### The mean nearest-neighbour distance and surface energy of films that contain palladium

Calculations with PET-OMAD-S in UPET give the mean nearest-neighbour distance and surface energy of 15 films that contain palladium, collected in the table.

```
crystal	crystal structure	film	mean nearest-neighbour distance (Å)	surface energy (J/m²)
Rb2PdC2(11-20)	P-3m1	8.0 Å	2.0826	0.30
AuPd2Te6(11-20)	P-31m	14.2 Å	2.6707	0.44
PdPtSe4(001)	P2_1/c	11.8 Å	2.3888	0.63
Rb2Pd3Se4(010)	Fddd	11.1 Å	2.6360	0.69
SrGa2CdPd(110)	P4/nmm	8.8 Å	2.6776	0.83
NaScPd2(110)	P4/mmm	9.1 Å	2.7420	0.92
PdSi(001)	Pmmn	5.0 Å	2.4158	1.15
ZnAl4Pd(100)	I422	6.2 Å	2.5240	1.16
Pd4Se(001)	P-42_1c	8.5 Å	2.4455	1.29
ScZnAlPd(110)	F-43m	6.8 Å	2.6392	1.30
TiPdSi2(010)	Pmc2_1	14.3 Å	2.4271	1.47
GaPd2(001)	Pnma	11.7 Å	2.5124	1.62
Pd2Ir2SiGe(11-20)	P3m1	8.2 Å	2.4481	1.63
Pd2Pt3(100)	C2/m	8.0 Å	2.6684	1.74
HfPdSi(001)	Pnma	7.5 Å	2.5296	2.36
```

The surface energy spans from 0.30 J/m² for Rb2PdC2(11-20) to 2.36 J/m² for HfPdSi(001). Across these crystals, the mean nearest-neighbour distance does not follow the surface energy in any evident way. A mean surface energy of 1.65 J/m² is found for the 4 crystals that contain silicon, against 0.99 J/m² for all others.